**Table of elastic constant C13 and Poisson's ratio for crystals of three elements**

The values in the table are computed ones: the elastic constant C13 and Poisson's ratio of 10 crystals of three elements, from PBEsol runs in the unnamed plane-wave code.

```
crystal,structure,C13 (GPa),Poisson's ratio
Ga2GeTe,I-42d,36.9,0.2548
GaAlAs2,P3m1,32.9,0.2619
NaMgBi,P4/nmm,13.5,0.2705
Sc2SeS,R-3m,73.7,0.2811
Zn3Te2Se,P3m1,31.7,0.2982
MgSiAs2,I-42d,52.9,0.3103
LuRu3Si2,P6/mmm,169.4,0.3120
Ta2CuRu,P4mm,192.2,0.3278
Sc2BiP,P6_3/mmc,71.1,0.3687
InCu2N,R-3m,86.0,0.3779
```

InCu2N has the highest Poisson's ratio in the table, at 0.3779, and Ga2GeTe has the lowest Poisson's ratio, at 0.2548. A higher Poisson's ratio is usually found in the crystals with a higher elastic constant C13, although not in every case. An example that breaks the trend is Ga2GeTe, which has a higher elastic constant C13 than NaMgBi (36.9 GPa and 13.5 GPa) but a Poisson's ratio that is lower (0.2548 and 0.2705).